This table covers 8 crystals that contain silver. For each crystal it gives the band gap and mean nearest-neighbour distance. The values come from calculations with PBE+D3, run in Quantum ESPRESSO 7.5.

| crystal | band gap (eV) | mean nearest-neighbour distance (Å) |
|---|---|---|
| Cs2AgSbCl6 (Fm-3m) | 1.35 | 2.90 |
| CsKAgSbCl6 (F-43m) | 1.29 | 2.88 |
| AgCl (rock salt) | 0.91 | 2.76 |
| AgBr (rock salt) | 0.67 | 2.87 |
| AgI (rock salt) | 0.60 | 3.03 |
| Cs2InAgBr6 (Fm-3m) | 0.18 | 2.98 |
| CsRbInAgBr6 (F-43m) | 0.15 | 2.96 |
| AgBi2 (P6/mmm) | 0.00 | 3.18 |

In most cases, the crystal with the larger mean nearest-neighbour distance has the smaller band gap. Cs2AgSbCl6 and AgCl form an exception. Cs2AgSbCl6 has the larger mean nearest-neighbour distance of the two, with 2.90 Å against 2.76 Å. Its band gap, however, is larger, with 1.35 eV against 0.91 eV.

Another counterexample involves AgI and CsRbInAgBr6. Of the two, AgI has the larger mean nearest-neighbour distance: 3.03 Å, while CsRbInAgBr6 has 2.96 Å. Still, AgI has a band gap of 0.60 eV, which is larger than the 0.15 eV of CsRbInAgBr6. In the series AgCl 0.91 eV, AgBr 0.67 eV, AgI 0.60 eV, one element is replaced by the next one down its group. The band gap decreases with each step.

The calculations do not settle whether all of these crystals can be made. Some of them are purely hypothetical.